## Films with (11-20) faces and their band gap, ionisation energy and electron affinity

So what's in the table: 16 films with (11-20) faces, with band gap, ionisation energy and electron affinity for each, worked out using AM05 in SIESTA. All structures had already been relaxed with PBEsol before these calculations.

```
crystal,crystal structure,film,band gap (eV),ionisation energy (eV),electron affinity (eV)
Al2GaIn2As5(11-20),R3m,6.2 Å,0.358,5.00,4.64
In2AsN(11-20),P3m1,5.8 Å,0.444,4.80,4.35
GaIn2Sb3(11-20),P3m1,6.8 Å,0.157,4.45,4.30
Si3Ge2C(11-20),P3m1,3.6 Å,0.532,4.78,4.25
ScZn2Te3H(11-20),P-6m2,9.7 Å,0.579,4.66,4.08
ZnHgS2(11-20),P3m1,7.9 Å,1.853,5.89,4.04
Ge2SnSe3(11-20),P3m1,8.0 Å,0.770,4.70,3.93
NbCuO3(11-20),R-3c,5.1 Å,1.682,5.61,3.93
AlInP2(11-20),R3m,8.0 Å,1.402,5.32,3.92
ZnCdSe2(11-20),R3m,6.2 Å,1.959,5.68,3.72
AlAs(11-20),wurtzite,10.0 Å,1.568,5.28,3.72
CdSiCS(11-20),P3m1,6.7 Å,0.964,4.59,3.63
AlGaB2N4(11-20),P3m1,4.3 Å,1.555,4.89,3.33
Al2O3(11-20),R3m,6.0 Å,4.046,6.77,2.72
SrZn2Sb2(11-20),P-3m1,4.5 Å,1.454,4.06,2.61
K5Br2Cl3(11-20),R-3m,4.5 Å,5.041,5.58,0.54
```

The largest band gap in the table belongs to K5Br2Cl3(11-20), at 5.041 eV, and the smallest to GaIn2Sb3(11-20), at 0.157 eV. Crystals with a larger band gap mostly have a smaller electron affinity. ZnHgS2(11-20) and CdSiCS(11-20) don't follow the trend. The band gap of ZnHgS2(11-20) is 1.853 eV, that of CdSiCS(11-20) 0.964 eV, yet ZnHgS2(11-20) has the larger electron affinity: 4.04 eV against 3.63 eV. Compare ZnCdSe2(11-20) with SrZn2Sb2(11-20) as well: ZnCdSe2(11-20) has a larger band gap, 1.959 eV against 1.454 eV, and still its electron affinity of 3.72 eV is larger than the 2.61 eV we get for SrZn2Sb2(11-20). The 4 crystals that contain indium have a mean band gap of 0.590 eV, the rest 1.834 eV.